# Computed change in volume per atom and distance to the site's neighbours across magnesium-doped crystals that contain nitrogen

This table covers 14 magnesium-doped crystals that contain nitrogen. It shows change in volume per atom and distance to the site's neighbours. Each value is a PBEsol result from the unnamed code.

```
crystal    crystal structure                                                                defect  change in volume (%)  mean distance to neighbours (Å)
Sc2InN3                P-3m1                                            Mg-doped, cell of 48 atoms                -0.708                           2.2882
InAuGe2N4                I-4                                            Mg-doped, cell of 32 atoms                -0.614                           2.1532
ScInN2                  R-3m  Mg-doped, +1.6% biaxial strain in the (0001) plane, cell of 28 atoms                -0.596                           2.3212
Sc5GaN6                 C2/m                                            Mg-doped, cell of 24 atoms                -0.483                           2.2424
YSc3AlN5                  Cm                                            Mg-doped, cell of 30 atoms                -0.312                           2.2886
HfN                rock salt                                            Mg-doped, cell of 54 atoms                -0.297                           2.2237
YScIn2N4                R-3m                                            Mg-doped, cell of 32 atoms                -0.099                           2.2992
Hf3N4                  I-43d                                            Mg-doped, cell of 56 atoms                 0.084                           2.3517
Sc5InSbN5               P3m1                                            Mg-doped, cell of 36 atoms                 0.116                           2.1080
Cu3N               ReO3 type                                            Mg-doped, cell of 32 atoms                 0.665                           1.9771
GaN              zinc blende                                            Mg-doped, cell of 32 atoms                 0.758                           2.0406
Mn3AgN                 P-4m2                                            Mg-doped, cell of 30 atoms                 1.247                           2.0136
Al2GaInN4                 Cm                                            Mg-doped, cell of 32 atoms                 1.285                           2.0597
Si3N4                   P31c                                            Mg-doped, cell of 28 atoms                 3.137                           1.9700
```

Compare the two ends. Mg-doped Hf3N4 shows the largest distance to the site's neighbours, 2.3517 Å. Mg-doped Si3N4 shows the smallest distance to the site's neighbours, 1.9700 Å. There is a tendency here. Crystals with a larger distance to the site's neighbours mostly show a smaller change in volume per atom. Not every crystal fits. Mg-doped Hf3N4 has a larger distance to the site's neighbours than Mg-doped InAuGe2N4 (2.3517 Å against 2.1532 Å), but a larger change in volume per atom (0.084 % against -0.614 %). Split the table in two. The 6 crystals that contain scandium average 2.2579 Å in distance to the site's neighbours, the others 2.0987 Å. Compare Mg-doped Cu3N with Mg-doped Si3N4. Their distance to the site's neighbours values, 1.9771 Å and 1.9700 Å, nearly match. Their change in volume per atom values, 0.665 % and 3.137 %, clearly do not.